Table of lattice parameter a and maximum atomic spin moment for crystals of space group Pmma that contain boron

Below are 13 crystals of space group Pmma that contain boron with their lattice parameter a and maximum atomic spin moment. The values come from PBE calculations run in VASP 6.6.1.

```
crystal     a (Å)  max. spin moment of an atom (μB)
Fe5Ir7B3    11.25                              2.97
Ga5Fe7Si2B  11.09                              1.71
CrRuB       10.53                              1.35
VFeB         9.93                              0.91
Zn5Co7BC2   10.40                              0.33
NbCr2Ru3B3  10.67                              0.23
Ta2VRu3B3   10.81                              0.10
TaNb2Mn3B3  10.59                              0.05
Zn5Co7B3    10.63                              0.00
VRuB        10.60                              0.00
HfCoB       10.59                              0.00
Ni7Hg5B3    10.58                              0.00
Zn5Ni7B3    10.96                              0.00
```

Between the maximum atomic spin moment and the lattice parameter a, this table shows no clear connection. Fe5Ir7B3 has the largest lattice parameter a in the table, 11.25 Å. The smallest lattice parameter a belongs to VFeB, at 9.93 Å.